## Calculated lattice parameter a, effective electron mass, lattice parameter b and band gap for crystals of space group Pmm2 that contain oxygen

For 11 crystals of space group Pmm2 that contain oxygen, lattice parameter a, effective electron mass, lattice parameter b and band gap were calculated with LDA in SIESTA 5.4.2. The table sums up what came out.

| crystal | a (Å) | electron mass (mₑ) | b (Å) | band gap (eV) |
|---|---|---|---|---|
| BaSrZr2O6 | 4.12 | 0.542 | 8.2354 | 3.165 |
| BaHf2PbO6 | 4.10 | 0.907 | 8.1972 | 3.491 |
| BaHf2SnO6 | 4.10 | 0.894 | 8.1903 | 3.192 |
| BaCaHf2O6 | 4.07 | 0.587 | 8.1197 | 3.496 |
| ScTaSn2O6 | 3.93 | 0.317 | 7.9785 | 1.600 |
| TaSn2SbO6 | 3.86 | 0.535 | 7.8837 | 0.800 |
| TaSn2BiO6 | 3.84 | 0.537 | 7.8573 | 1.383 |
| TaPb2BiO6 | 3.90 | 0.486 | 7.8571 | 1.141 |
| MgSn3O4 | 3.76 | 0.393 | 7.7441 | 0.431 |
| Ca2In2O5 | 3.60 | 0.278 | 7.3545 | 1.255 |
| ScAlSb2O6 | 3.68 | 0.306 | 7.2653 | 0.793 |

In most cases a larger effective electron mass goes along with a larger lattice parameter b. BaHf2SnO6 and BaSrZr2O6 are a case where it does not hold. BaHf2SnO6 has 0.894 mₑ for effective electron mass and BaSrZr2O6 has 0.542 mₑ, yet the lattice parameter b of BaHf2SnO6 is smaller, at 8.1903 Å against 8.2354 Å. Expect the LDA band gaps to sit somewhat below measured values, as they usually do.